For 8 nitrogen interstitials, Quantum ESPRESSO calculations at the PBE level give the defect formation energy and density of states near the Fermi level shown below.

```
crystal  crystal structure                                                                    defect  defect formation energy (eV)  DOS within 0.4 eV of the Fermi level (states/eV per atom)
Zr2HfN3              P-3m1                                          N interstitial, cell of 25 atoms                          2.96                                                      0.261
NiS              NiAs type                                          N interstitial, cell of 37 atoms                          2.31                                                      0.749
TiAl               WC type                                          N interstitial, cell of 37 atoms                         -1.72                                                      0.994
Rh3W              P6_3/mmc  N interstitial, +1% biaxial strain in the (0001) plane, cell of 25 atoms                          1.61                                                      0.763
Hf5CN4                I4/m                                          N interstitial, cell of 31 atoms                          2.82                                                      0.222
AlRu             CsCl type                                          N interstitial, cell of 33 atoms                          0.72                                                      0.673
NbN                WC type                                          N interstitial, cell of 55 atoms                          6.35                                                      0.154
Cu2Sb               P4/nmm                                          N interstitial, cell of 25 atoms                          2.73                                                      0.330
```

The highest defect formation energy belongs to the N interstitial in NbN (6.35 eV), the lowest to the N interstitial in TiAl (-1.72 eV). The defect formation energy is mostly lower where the density of states near the Fermi level is higher. Against this tendency, the density of states near the Fermi level of the N interstitial in Zr2HfN3 exceeds that of the N interstitial in Hf5CN4 (0.261 states/eV per atom against 0.222 states/eV per atom), while its defect formation energy is higher: 2.96 eV against 2.82 eV. The 3 crystals that contain nitrogen have a mean defect formation energy of 4.04 eV. The others average 1.13 eV. Defect energies are for neutral defects, with atoms exchanged with the pure elements.